We use UPET 0.3.1 to calculate, with PET-OMAD-S, the density, minimum optical phonon frequency and volume per atom of 9 crystals that contain calcium. The table collects the results.

| crystal | structure | density (g/cm³) | min. optical phonon at Γ (cm⁻¹) | volume per atom (Å³) |
|---|---|---|---|---|
| Ca4BiAs | I4mm | 4.2 | 68.6 | 29.184 |
| BaCaPI | Pmm2 | 3.1 | 19.6 | 44.427 |
| Ca2GaIn | Amm2 | 4.1 | 84.4 | 27.114 |
| Ca4SbBr2N | I-4m2 | 3.7 | -198.1 | 25.721 |
| CaZn2SbN | Pmmm | 5.9 | 71.2 | 17.385 |
| CaZrPd2Pb | Cmmm | 8.9 | 47.2 | 20.615 |
| Ca2SbCl | P3m1 | 3.0 | 74.1 | 32.798 |
| SrCa4S5 | R-3m | 2.9 | 72.4 | 23.154 |
| Ca6GaAu | C2/m | 3.3 | -28.0 | 31.739 |

We find the highest minimum optical phonon frequency for Ca2GaIn, at 84.4 cm⁻¹, and the lowest minimum optical phonon frequency for Ca4SbBr2N, at -198.1 cm⁻¹. In this table, the minimum optical phonon frequency and the density show no clear relation. The minimum optical phonon frequency hardly separates CaZn2SbN (71.2 cm⁻¹) from SrCa4S5 (72.4 cm⁻¹), but the density does, with 5.9 g/cm³ against 2.9 g/cm³.

When the table shows a frequency below zero, it reports an imaginary mode. That mode signals that the structure is not stable as it stands.